Computed elastic constant C33, elastic constant C44, Debye temperature and elastic constant C13 across crystals of space group I-4m2

For 13 crystals of space group I-4m2, the elastic constant C33, elastic constant C44, Debye temperature and elastic constant C13 shown below come from calculations with Stillinger-Weber, run in LAMMPS. Some of these crystals exist only on paper, and calculations of this kind cannot show which of them can be made.

```json
[
  {"crystal": "Hg5Te4Se", "C33 (GPa)": 58.80, "C44 (GPa)": 18.32, "elastic Debye temperature (K)": 143, "C13 (GPa)": 36.5},
  {"crystal": "Hg3Te2S", "C33 (GPa)": 65.20, "C44 (GPa)": 20.20, "elastic Debye temperature (K)": 152, "C13 (GPa)": 41.3},
  {"crystal": "Hg3TeS2", "C33 (GPa)": 77.48, "C44 (GPa)": 24.01, "elastic Debye temperature (K)": 166, "C13 (GPa)": 49.2},
  {"crystal": "Hg5TeSe2S2", "C33 (GPa)": 74.35, "C44 (GPa)": 23.23, "elastic Debye temperature (K)": 166, "C13 (GPa)": 46.0},
  {"crystal": "Hg3Se2S", "C33 (GPa)": 76.80, "C44 (GPa)": 24.66, "elastic Debye temperature (K)": 177, "C13 (GPa)": 46.4},
  {"crystal": "Hg7Se2S5", "C33 (GPa)": 85.24, "C44 (GPa)": 27.17, "elastic Debye temperature (K)": 191, "C13 (GPa)": 51.8},
  {"crystal": "ZnHg2S3", "C33 (GPa)": 96.82, "C44 (GPa)": 20.33, "elastic Debye temperature (K)": 211, "C13 (GPa)": 59.8},
  {"crystal": "Cd2HgSe2S", "C33 (GPa)": 86.97, "C44 (GPa)": 33.23, "elastic Debye temperature (K)": 238, "C13 (GPa)": 39.7},
  {"crystal": "Zn2HgS3", "C33 (GPa)": 100.54, "C44 (GPa)": 20.86, "elastic Debye temperature (K)": 240, "C13 (GPa)": 62.0},
  {"crystal": "Zn5Te3Se2", "C33 (GPa)": 94.89, "C44 (GPa)": 33.50, "elastic Debye temperature (K)": 258, "C13 (GPa)": 53.9},
  {"crystal": "Cd5TeSe2S2", "C33 (GPa)": 88.23, "C44 (GPa)": 35.45, "elastic Debye temperature (K)": 259, "C13 (GPa)": 37.5},
  {"crystal": "Zn5TeSe2S2", "C33 (GPa)": 106.42, "C44 (GPa)": 31.31, "elastic Debye temperature (K)": 293, "C13 (GPa)": 65.1},
  {"crystal": "Zn4CdS5", "C33 (GPa)": 104.11, "C44 (GPa)": 25.31, "elastic Debye temperature (K)": 301, "C13 (GPa)": 58.1}
]
```

As a rule, elastic constant C33 and Debye temperature rise together in this table. The tendency has exceptions, among them ZnHg2S3 and Cd5TeSe2S2. Although the elastic constant C33 of ZnHg2S3 is higher, at 96.82 GPa against 88.23 GPa, its Debye temperature is lower: 211 K against 259 K. Among the 9 crystals that contain mercury, the mean Debye temperature is 187 K. For all the others it is 278 K. Zn4CdS5 tops the list for Debye temperature with 301 K, while Hg5Te4Se comes last with 143 K. Consider Zn5TeSe2S2 293 K, Cd5TeSe2S2 259 K, Hg5TeSe2S2 166 K. Each step replaces one element by the one below it in the periodic table, and each step lowers the Debye temperature.